# Computed minimum direct gaps for crystals that contain nitrogen

The following table gives the minimum direct gaps of 12 crystals that contain nitrogen, as calculated with PBE in PySCF 2.15.1. The mean atomic mass given in the table was not a result of the calculations but followed directly from the chemical formula.

```
crystal	structure	mean atomic mass (u)	minimum direct gap (eV)
YSc2InN4	P4mm	44	0.43
YSc2GaN4	P4mm	38	0.49
Sc2AlInN4	Pmmm	36	0.86
SrMg2N2	P-3m1	33	1.66
Ge3N4	Fd-3m	39	1.89
Al3InN4	Pm	31	2.07
HfSi4GeN8	I-4	34	2.35
ScAlN2	P3m1	25	2.90
Al3GaB2N6	P3m1	21	3.41
SiGeN2O	P2_1	29	3.59
Li2CN2	I4/mmm	11	3.83
AlN	zinc blende	20	4.01
```

On the whole, the minimum direct gap decreased as the mean atomic mass increased, so that crystals with a higher mean atomic mass mostly had a smaller minimum direct gap. A comparison of Ge3N4 and Sc2AlInN4 gave a contrary result: Ge3N4 had a higher mean atomic mass (39 u, against 36 u for Sc2AlInN4), but its minimum direct gap was larger (1.89 eV, against 0.86 eV).